Crystals of three elements compared by mean nearest-neighbour distance, Fermi velocity and formation energy

We calculated the mean nearest-neighbour distance, Fermi velocity and formation energy of 7 crystals of three elements with LDA in the unnamed code, and the results are listed below. Keep in mind that the mean atomic mass column is taken from the formula, not from the calculations.

```
crystal	structure	mean atomic mass (u)	mean nearest-neighbour distance (Å)	mean Fermi velocity (×10⁵ m/s)	formation energy (eV/atom)
YPdSn	half-Heusler	105	2.8107	2.629	-0.919
LiAlTe2	Amm2	72	2.6884	6.496	-0.501
TiTaSi2	Cmmm	71	2.5372	4.541	-0.454
GaNiAs	half-Heusler	68	2.4292	7.139	-0.321
Hf2InAg	P4mm	145	2.9291	3.537	-0.151
ZnNiTe2	R3m	95	2.4659	5.138	-0.145
TiTaAl2	P2/m	71	2.7853	3.025	-0.131
```

On the whole, crystals with a higher Fermi velocity have a smaller mean nearest-neighbour distance, though not every pair follows this. Not all crystals follow this pattern. The Fermi velocity is higher for LiAlTe2 (6.496 ×10⁵ m/s) than for TiTaSi2 (4.541 ×10⁵ m/s), whereas the mean nearest-neighbour distance of LiAlTe2 (2.6884 Å) is larger than that of TiTaSi2 (2.5372 Å).